Listed below are 7 crystals of space group Amm2 that contain oxygen together with their volume per atom and density. These values were obtained from HSE06 calculations in VASP 6.6.1.

| crystal | volume per atom (Å³) | density (g/cm³) |
|---|---|---|
| Ba3PbO4 | 20.5 | 6.91 |
| Ba3SnO4 | 20.1 | 6.13 |
| BaSrNi2O4 | 14.9 | 5.65 |
| Li8SnPbO8 | 10.7 | 4.40 |
| ZnGeO3 | 14.4 | 4.29 |
| Li8GeSnO8 | 10.0 | 3.46 |
| Li8ZrSnO8 | 10.5 | 3.45 |

The highest density in the table belongs to Ba3PbO4 (6.91 g/cm³). The lowest belongs to Li8ZrSnO8 (3.45 g/cm³). As a rule, though not without exceptions, the crystals with the larger volume per atom are also those with the higher density.

One exception is ZnGeO3, compared with Li8SnPbO8. Although the volume per atom of ZnGeO3 is larger (14.4 Å³ against 10.7 Å³), its density (4.29 g/cm³) is lower than that of Li8SnPbO8 (4.40 g/cm³). The density of a crystal is its mean atomic mass divided by its volume per atom. For mass in u and volume in Å³, a factor of 1.6605 converts the result to g/cm³. The 3 crystals that contain barium have a mean density of 6.23 g/cm³, compared with 3.90 g/cm³ for the remaining crystals.

Calculations of this kind do not establish whether all of these crystals can be made, and some of them exist only on paper.